Below are band gaps for 14 crystals of space group P-42m. The values come from HSE06 calculations run in VASP 6.6.1. Before these calculations, all structures had been relaxed with PBEsol. Unlike the other columns, the mean atomic mass needs no calculation. The formula fixes it.

| crystal | band gap (eV) | mean atomic mass (u) |
|---|---|---|
| CdHg5Sb4 | 0.00 | 160.2 |
| Hg4Te2SeS | 0.00 | 146.1 |
| Li2AuAsTe4 | 0.00 | 99.5 |
| TaNbCu6Se8 | 2.30 | 80.4 |
| InAgO | 0.00 | 79.6 |
| Mg4Te2SeS | 2.63 | 57.9 |
| Al4Sb2AsP | 1.33 | 57.2 |
| HfSn3O8 | 3.29 | 55.2 |
| ZrHf2TiO8 | 5.18 | 52.0 |
| Zr3HfO8 | 5.83 | 48.3 |
| LaScAl4Bi2O12 | 3.71 | 45.1 |
| HfTi3O8 | 4.14 | 37.5 |
| YAl2GaN4 | 3.11 | 33.6 |
| ZrTi3O8 | 4.04 | 30.2 |

Averaged over the 3 crystals that contain zirconium, the band gap comes to 5.02 eV. Over the others it comes to 1.86 eV. Mostly, the band gap is smaller in crystals whose mean atomic mass is higher. ZrHf2TiO8 and YAl2GaN4 go against this. ZrHf2TiO8 has the higher mean atomic mass (52.0 u against 33.6 u), yet its band gap is larger: 5.18 eV against 3.11 eV.